# Calculation of minimum direct gap and mean nearest-neighbour distance for films that contain strontium

Below, 19 films that contain strontium are listed together with their minimum direct gap and mean nearest-neighbour distance, which were obtained from PBEsol calculations in the unnamed code.

```
crystal            crystal structure                    film  minimum direct gap (eV)  mean nearest-neighbour distance (Å)
Sr2ZnCu2S2O2(100)             I4/mmm                   4.0 Å                      0.2                                2.191
SrCu2S2(100)                  I4/mmm                  11.2 Å                      0.4                                2.387
Sr2Ca2BiSbO(100)                I4mm                   4.8 Å                      0.6                                2.679
SrCaCu2P2(11-20)               P-3m1                   8.0 Å                      0.7                                2.458
Sr2NF(001)                     Fd-3m                   7.9 Å                      0.9                                2.525
SrW2O6(010)                     C2/m                  17.6 Å                      1.4                                1.942
SrTaNO2(010)                  Pmc2_1                  17.2 Å                      1.6                                2.043
SrAlGaSe4(101)                P4/nbm                  12.0 Å                      1.8                                2.466
Sr2SnO4(110)                    Cmce                   5.2 Å                      2.3                                2.119
SrO2(100)                       Cmcm                   5.2 Å                      2.5                                1.805
SrBiIO2(100)                    Cmcm                   5.9 Å                      2.6                                2.434
SrN6(010)                       Fddd                  11.5 Å                      3.6                                1.380
Sr2ZrHfO6(100)                  I4/m                   8.6 Å                      3.7                                2.107
KSrCO3F(11-20)                 P-6m2                  10.5 Å                      3.8                                1.819
SrSO3(010)                    P2_1/m                   7.9 Å                      4.0                                1.732
SrCl2(100)                      Pnnm                   6.6 Å                      5.2                                2.792
SrF2(110)                   fluorite                   8.2 Å                      5.7                                2.414
SrCaF4(110)                        –  8 Å, Ca at the surface                      5.7                                2.317
SrCa2F6(10-10)                 P-3m1                  13.6 Å                      5.9                                2.285
```

Across these crystals, the mean nearest-neighbour distance gives no clear indication of the minimum direct gap.